The table lists 7 films that contain gallium with their ionisation energy and minimum direct gap. Every value comes from my revPBE+D3(BJ) calculations in GPAW. The atomic positions and cells were taken from a prior PBE relaxation.

```
crystal         crystal structure   film  ionisation energy (eV)  minimum direct gap (eV)
Ga2AsN(11-20)                 R3m  7.3 Å                   4.831                      0.6
GaInAsP(11-20)                R3m  8.3 Å                   5.069                      1.3
GaCuPCl(11-20)                R3m  5.8 Å                   5.217                      1.3
AlGa5P6(010)                   Cm  5.8 Å                   5.471                      0.7
GaN(10-10)               wurtzite  8.4 Å                   5.528                      1.7
Ga3AlN4(11-20)               P3m1  8.0 Å                   5.609                      1.9
GaAlP2(11-20)                P3m1  5.8 Å                   5.668                      1.5
```

I get the largest minimum direct gap for Ga3AlN4(11-20) (1.9 eV) and the smallest minimum direct gap for Ga2AsN(11-20) (0.6 eV). There is a loose tendency for crystals with a larger minimum direct gap to have a higher ionisation energy too. Compare GaInAsP(11-20) with AlGa5P6(010). The minimum direct gap of GaInAsP(11-20) is 1.3 eV, that of AlGa5P6(010) 0.7 eV, but the ionisation energy of GaInAsP(11-20), 5.069 eV, is lower than that of AlGa5P6(010), 5.471 eV.